Calculated mean nearest-neighbour distance, band gap and density of crystals that contain potassium

The table below lists the calculated mean nearest-neighbour distance, band gap and density of 9 crystals that contain potassium. All values were obtained with PBE+D3 in Quantum ESPRESSO 7.5. Calculations of this kind do not show whether all of these crystals can be made, and some of them exist only on paper.

<table>
<tr><th>crystal</th><th>mean nearest-neighbour distance (Å)</th><th>band gap (eV)</th><th>density (g/cm³)</th></tr>
<tr><td>KH (rock salt)</td><td>2.821</td><td>3.44</td><td>1.5</td></tr>
<tr><td>KCl (rock salt)</td><td>3.189</td><td>5.05</td><td>1.9</td></tr>
<tr><td>KS (P-62m)</td><td>2.668</td><td>1.46</td><td>1.9</td></tr>
<tr><td>K2CaC2O6 (R-3m)</td><td>1.672</td><td>4.48</td><td>2.6</td></tr>
<tr><td>CsKAgSbCl6 (F-43m)</td><td>2.881</td><td>1.29</td><td>3.3</td></tr>
<tr><td>KZnCO3F (P-6m2)</td><td>1.695</td><td>1.27</td><td>3.4</td></tr>
<tr><td>K2ZnPbAs2 (P-6m2)</td><td>3.006</td><td>0.00</td><td>4.4</td></tr>
<tr><td>K2AuP (Cmcm)</td><td>2.841</td><td>0.91</td><td>4.6</td></tr>
<tr><td>K2ZnHgAs2 (P-6m2)</td><td>2.900</td><td>0.00</td><td>4.7</td></tr>
</table>

For the 3 crystals that contain zinc, the mean band gap comes to 0.42 eV, against 2.77 eV for all others. Crystals with a higher density tend to have a smaller band gap. Compare KCl with KH. The density is higher for KCl (1.9 g/cm³ against 1.5 g/cm³), but the band gap of KCl is larger (5.05 eV against 3.44 eV).